CP2K was used with rev-vdW-DF2 to calculate formation energy and effective hole mass. The calculations cover 14 crystals that contain tungsten. The table below gives the results. Mean atomic masses are taken from the chemical formulas. They are not outputs of the calculations.

\begin{tabular}{lrrr}
\hline
crystal & mean atomic mass (u) & formation energy (eV/atom) & hole mass (mₑ) \\
\hline
WS2 (R3m) & 82.7 & -1.018 & 0.7 \\
W2Mo2Te5Se3 (P3m1) & 119.5 & -0.223 & 1.5 \\
W3MoS12 (P4) & 64.5 & -0.454 & 4.6 \\
W2MoSe2S4 (Cm) & 83.3 & -0.880 & 0.8 \\
WMo3Se3S5 (Pm) & 72.4 & -0.910 & 0.9 \\
WMo3S8 (Cmcm) & 60.7 & -1.091 & 0.7 \\
WMoS6 (P4cc) & 59.0 & -0.460 & 0.8 \\
WMo3S8 (P6\_3/mmc) & 60.7 & -1.091 & 0.7 \\
WSe2 (P6\_3/mmc) & 113.9 & -0.535 & 0.9 \\
WMo3Te8 (Imm2) & 124.4 & -0.122 & 1.3 \\
WMo3S12 (P4) & 53.5 & -0.466 & 0.8 \\
WS2 (P6\_3/mmc) & 82.7 & -0.992 & 0.7 \\
WSeS (P-6m2) & 98.3 & -0.763 & 0.7 \\
WMo3Te6Se2 (Pm) & 116.3 & -0.224 & 1.2 \\
\hline
\end{tabular}

W3MoS12 and WMoS6 have nearly the same formation energy, −0.454 eV/atom and −0.460 eV/atom. Their effective hole mass differs clearly, with 4.6 mₑ for W3MoS12 and 0.8 mₑ for WMoS6. As a rule, the effective hole mass is larger in crystals whose formation energy is higher. WMoS6 and WMo3Se3S5 are an example of an exception. Although the formation energy of WMoS6 is higher, at −0.460 eV/atom against −0.910 eV/atom, its effective hole mass is smaller, at 0.8 mₑ against 0.9 mₑ. Averaged over the 3 crystals that contain tellurium, the formation energy is −0.190 eV/atom. Averaged over the others, it is −0.787 eV/atom.